For 9 crystals that contain aluminium we calculated the volume per atom, band gap and effective electron mass with PBE, using VASP, and collected the results in the table below.

| crystal | structure | volume per atom (Å³) | band gap (eV) | electron mass (mₑ) |
|---|---|---|---|---|
| AlGa6InP8 | Pm | 21.5 | 1.30 | 0.12 |
| Al3In3As2P4 | Cm | 24.4 | 1.18 | 0.09 |
| LaAlSe3 | R3c | 32.2 | 2.24 | 0.70 |
| YAl3N4 | Pm-3m | 10.5 | 1.38 | 0.32 |
| YAl2Ga4InN8 | Cm | 12.7 | 1.62 | 0.20 |
| LaTiAlPbO6 | F-43m | 11.8 | 2.58 | 1.50 |
| Al2Ga2As3P | Cm | 22.9 | 0.87 | 0.08 |
| Al3BN4 | Cmc2_1 | 9.3 | 3.73 | 0.57 |
| Sc4AlGaN6 | Pmmn | 10.8 | 0.66 | 0.35 |

As a rule, the effective electron mass is larger where the band gap is larger. This is a tendency, not a strict law. AlGa6InP8 and Sc4AlGaN6 go against this tendency. AlGa6InP8 has the larger band gap of the two (1.30 eV against 0.66 eV), yet its effective electron mass (0.12 mₑ) is smaller than that of Sc4AlGaN6 (0.35 mₑ).

Densities from PBE are usually slightly too low, because the volumes it gives are slightly larger than measured.